### Crystals of space group I4/mmm: calculated elastic constant C33, elastic constant C11 and elastic constant C13

The table below lists the elastic constant C33, elastic constant C11 and elastic constant C13 of 8 crystals of space group I4/mmm, as calculated with PET-MAD-S 1.6 in UPET. Unlike the other columns, the mean atomic mass comes from the formula of each crystal rather than from the calculations.

| crystal | mean atomic mass (u) | C33 (GPa) | C11 (GPa) | C13 (GPa) |
|---|---|---|---|---|
| Al | 27.0 | 115 | 131.9 | 67.65 |
| YFe2Si2 | 51.4 | 189 | 249.7 | 88.71 |
| Zr2NbMo2C5 | 52.7 | 569 | 413.8 | 102.69 |
| LiHfGe | 86.0 | 145 | 157.2 | 28.96 |
| CuAgSn | 96.7 | 141 | 104.6 | 68.99 |
| Cd | 112.4 | 144 | 41.1 | 39.75 |
| Hg5Te4S | 154.5 | 70 | 77.7 | 37.78 |
| GaPb4 | 179.7 | 52 | 60.7 | 41.12 |

As a broad tendency, the crystals with a higher elastic constant C33 are also the ones with a higher elastic constant C11, though not in every case. The comparison between Cd and Al departs from this pattern, since Cd has the higher elastic constant C33, 144 GPa against 115 GPa, while its elastic constant C11 is lower, 41.1 GPa against 131.9 GPa. Among all entries, Zr2NbMo2C5 shows the highest elastic constant C33 and GaPb4 the lowest elastic constant C33, with values of 569 GPa and 52 GPa respectively.